### Computed lattice parameter a, band gap and density: crystals of space group Fd-3m

This page collects calculated lattice parameter a, band gap and density for 7 crystals of space group Fd-3m. The calculations were carried out in VASP 6.6.1 at the revTPSS level.

```
crystal	a (Å)	band gap (eV)	density (g/cm³)
Si3N4	7.754	3.39	3.998
La2Sn2O7	10.755	2.90	6.698
Ca2Ta2O7	10.486	2.36	6.383
Ge3N4	8.310	1.90	6.342
SnS2	10.405	1.29	4.312
Ba2Ta2O7	10.926	1.21	7.623
Sn3N4	9.077	0.41	7.322
```

The largest lattice parameter a in the table is found for Ba2Ta2O7 (10.926 Å), the smallest for Si3N4 (7.754 Å). When the crystals are compared by density, those with the higher values are mostly found to have a larger lattice parameter a too. This does not hold for every pair. Sn3N4 has a higher density than Ca2Ta2O7 (7.322 g/cm³ against 6.383 g/cm³), but a smaller lattice parameter a (9.077 Å against 10.486 Å).